For each of 18 films that contain carbon, the table gives the mean nearest-neighbour distance and surface energy as calculated with PET-OMat-S in UPET.

\begin{tabular}{lrrrr}
\hline
crystal & crystal structure & film & mean nearest-neighbour distance (Å) & surface energy (J/m²) \\
\hline
RbC8(10-10) & P6/mmm & 4.3 Å & 1.4794 & 2.0 \\
NbCrAlC(11-20) & P-6m2 & 4.5 Å & 2.1661 & 2.4 \\
YB2C2(101) & P4/mbm & 8.8 Å & 1.7007 & 1.8 \\
TaSi2C3(11-20) & P3m1 & 6.3 Å & 1.8669 & 2.1 \\
Hf2TiCN2(010) & Imm2 & 9.0 Å & 2.1693 & 1.2 \\
Zr4CN3(010) & C2/m & 4.9 Å & 2.2335 & 2.7 \\
WSiC2(11-20) & R3m & 7.8 Å & 1.8931 & 1.9 \\
SnC(11-20) & P3m1 & 5.3 Å & 1.8966 & 0.9 \\
Hf4C3N(11-20) & R-3m & 4.9 Å & 2.2271 & 3.4 \\
Ti4CN3(11-20) & R-3m & 4.5 Å & 2.0684 & 3.0 \\
Rb2PtC2(11-20) & P-3m1 & 8.2 Å & 2.1229 & 0.3 \\
TaNbCN(11-20) & R3m & 6.3 Å & 2.1140 & 2.5 \\
SiC(11-20) & P-6m2 & 6.2 Å & 1.6854 & 2.1 \\
HfMoC(11-20) & P3m1 & 7.8 Å & 2.0989 & 2.6 \\
TaNb2CN2(001) & Immm & 14.0 Å & 2.1575 & 1.4 \\
ZrTi2CN2(110) & I4mm & 4.4 Å & 2.0929 & 1.3 \\
Ta2VC3(10-10) & P-3m1 & 10.8 Å & 2.0745 & 3.0 \\
Si3C(100) & Fmm2 & 10.2 Å & 1.8872 & 1.2 \\
\hline
\end{tabular}

The data show no evident relation between the mean nearest-neighbour distance and the surface energy.